**Crystals of space group R3m: mean nearest-neighbour distance and density**

Set: 11 crystals of space group R3m. Quantities: mean nearest-neighbour distance and density. Source: MACE-MPA-0 calculations in MACE. The mean atomic mass was not computed in these runs. It is set by the composition.

| crystal | mean nearest-neighbour distance (Å) | density (g/cm³) | mean atomic mass (u) |
|---|---|---|---|
| TaVSiC | 2.223 | 8.678 | 68 |
| RuSnAs2 | 2.466 | 6.492 | 92 |
| Ga5Sb2As3 | 2.525 | 5.188 | 82 |
| Si2Ge5Sn3 | 2.517 | 4.971 | 78 |
| Cd2SeS | 2.609 | 4.943 | 84 |
| MgZnTe2 | 2.728 | 4.443 | 86 |
| ScCdSbS | 2.606 | 4.174 | 78 |
| HfSi2GeO8 | 1.658 | 2.843 | 36 |
| Al2B3P5 | 2.037 | 2.699 | 24 |
| Al4AsP3 | 2.387 | 2.688 | 34 |
| Si7C | 2.201 | 2.405 | 26 |

In most cases, where the mean atomic mass is higher, the mean nearest-neighbour distance is larger. The trend fails for RuSnAs2 against ScCdSbS. Mean atomic mass: 92 u and 78 u. Mean nearest-neighbour distance: 2.466 Å and 2.606 Å. The mean nearest-neighbour distance of RuSnAs2 is smaller despite the higher mean atomic mass. Top of the range in mean nearest-neighbour distance: MgZnTe2, 2.728 Å. Bottom: HfSi2GeO8, 1.658 Å.